I ran PBEsol calculations in Quantum ESPRESSO for 10 crystals of space group R-3 and collected their band gap and formation energy in the table below.

```
crystal       band gap (eV)  formation energy (eV/atom)
MgCo4S6               0.000                     −0.5684
Al3GaS6               1.248                     −0.9609
Li8WO6                0.000                     −1.8608
NbCuO3                1.185                     −1.9269
Mg3TeO6               2.938                     −2.1503
La2VCrO6              0.000                     −2.9095
Sc3BiO6               3.037                     −2.9744
MgZrO3                4.574                     −3.1772
Ba2Zr2Ti3O12          2.961                     −3.1976
Ba2Hf7O16             4.089                     −3.5526
```

Crystals with a higher formation energy tend to have a smaller band gap, though not in every case. An example against the trend: Al3GaS6 has a higher formation energy than La2VCrO6, −0.9609 eV/atom compared with −2.9095 eV/atom, and still a larger band gap, 1.248 eV compared with 0.000 eV.